## Calculated formation energy and mean nearest-neighbour distance for crystals that contain vanadium

The numbers in this table are calculated, not measured: formation energy and mean nearest-neighbour distance for 18 crystals that contain vanadium, from PBE runs in VASP.

```
crystal            formation energy (eV/atom)  mean nearest-neighbour distance (Å)
Mg7V (I4/mmm)                          0.1474                               3.1105
TaVMoSi6 (P2)                         -0.4567                               2.5193
Sc2NbVSi4 (Pm)                        -0.6593                               2.5166
NbV2Si6 (C222)                        -0.4881                               2.5055
TiVSi4 (P2/c)                         -0.5036                               2.4888
VAlSi2S2 (P4mm)                       -0.2892                               2.4787
HfV2Co2 (I4/mmm)                       0.0644                               2.4253
TiV2WS8 (C2/m)                        -0.7490                               2.3384
Ta3Nb2VN6 (Pm)                        -1.1421                               2.1871
Ta2VN3 (Pmn2_1)                       -1.1371                               2.1612
Ta2NbVC2 (P3m1)                       -0.5572                               2.1493
TaV2WCN3 (P3m1)                       -0.6531                               2.1254
Ta2V3CN4 (P3m1)                       -0.9262                               2.1204
VF2 (rutile)                          -2.4663                               2.0928
VInO3 (R3c)                           -1.8442                               2.0322
Ca2VInO6 (P2_1/c)                     -2.3862                               2.0163
NbVMo2O8 (Cmm2)                       -2.1931                               1.9643
Ta3VO10 (Pmm2)                        -2.6127                               1.8904
```

Roughly speaking, mean nearest-neighbour distance follows formation energy: a higher formation energy mostly goes with a larger mean nearest-neighbour distance. HfV2Co2 and Sc2NbVSi4 don't fit this. The formation energy of HfV2Co2 is higher (0.0644 eV/atom vs. -0.6593 eV/atom), but its mean nearest-neighbour distance of 2.4253 Å is smaller than the 2.5166 Å of Sc2NbVSi4. The 4 crystals that contain oxygen have a mean formation energy of -2.2590 eV/atom. For the others the mean is -0.7011 eV/atom.